Films with (11-20) faces, ionisation energy, surface energy, maximum atomic spin moment and electron affinity

The table below holds the ionisation energy, surface energy, maximum atomic spin moment and electron affinity for 9 films with (11-20) faces. All values are computed with PBE in VASP 6.6.1.

```
crystal	crystal structure	film	ionisation energy (eV)	surface energy (J/m²)	max. spin moment of an atom (μB)	electron affinity (eV)
Rb2LiFeF6(11-20)	P-3m1	9.1 Å	5.82	0.2	4.138	5.1
FeCuSeO(11-20)	P3m1	5.2 Å	5.17	0.1	3.582	5.1
CrCuAsBr(11-20)	R3m	3.7 Å	5.10	0.1	3.194	5.1
MnCdTe2(11-20)	P-3m1	8.5 Å	5.05	0.1	4.283	4.8
GdAgS2(11-20)	R3m	6.6 Å	4.57	0.4	6.786	3.8
CrAuO2(11-20)	R-3m	6.1 Å	4.37	1.1	2.815	4.0
GdYSb2(11-20)	R-3m	4.4 Å	4.32	0.9	6.785	3.8
BaMnO3(11-20)	P6_3/mmc	5.8 Å	4.14	0.7	2.693	3.7
KGdSeO(11-20)	R3m	5.8 Å	4.06	0.4	6.773	2.5
```

The maximum atomic spin moment and the electron affinity do not follow each other in any clear way here.